# Elastic constant C13, elastic constant C12, mean nearest-neighbour distance and density for a set of crystals that contain scandium

For 16 crystals that contain scandium, the elastic constant C13, elastic constant C12, mean nearest-neighbour distance and density were calculated with PET-MAD-S 1.6, using UPET. The values are collected below.

```
crystal     structure  C13 (GPa)  C12 (GPa)  mean nearest-neighbour distance (Å)  density (g/cm³)
ScAl2BSb4        P3m1      37.73         23                               2.5492              4.4
YSc2InP4       I4/mmm      42.30         36                               2.7349              4.2
ScAlP2          P-4m2      62.32         37                               2.4382              2.4
Sc6GaBiC2      P4/mmm      40.72         44                               2.4309              5.2
ScAlAs2          P3m1      48.44         45                               2.5009              3.6
NaScAg2P2       P-62m      43.28         51                               2.6612              5.2
LaSc2S4I       P4/mmm      29.70         57                               2.6169              3.2
Sc2CuAg          P4mm      61.25         65                               2.7980              5.7
ScInN2         P4/mmm     125.53         76                               2.2856              6.5
YScInN3          P3m1      83.26         98                               2.3176              6.3
ScZrN2           R-3m     116.37        103                               2.2707              5.8
YSc3GaN5          R3m      84.32        118                               2.2404              5.2
ScAl2In3N6       P31m     102.88        123                               1.9874              5.4
Sc2CN          P4/mmm      85.89        127                               2.2814              4.0
Sc2AlGaN4         R3m      91.38        136                               2.1389              5.0
Sc5AlN6          P31m      88.58        167                               2.0495              3.6
```

On the whole, the elastic constant C12 falls as the mean nearest-neighbour distance rises: where the mean nearest-neighbour distance is larger, the elastic constant C12 tends to be lower. This does not hold for Sc2CuAg against ScAlP2. With 2.7980 Å its mean nearest-neighbour distance is larger than the 2.4382 Å of ScAlP2, but its elastic constant C12 is higher: 65 GPa compared with 37 GPa. The same holds for LaSc2S4I against Sc6GaBiC2. With 2.6169 Å, the mean nearest-neighbour distance of LaSc2S4I is larger than that of Sc6GaBiC2 (2.4309 Å), and still the elastic constant C12 of LaSc2S4I, 57 GPa, is higher than that of Sc6GaBiC2, 44 GPa. The elastic constant C12 ranges from 23 GPa for ScAl2BSb4 up to 167 GPa for Sc5AlN6. The mean elastic constant C12 is 118 GPa for the 8 crystals that contain nitrogen and 45 GPa for those that do not.

Whether every crystal listed here can actually be made is not something these calculations tell us. Some are known only on paper.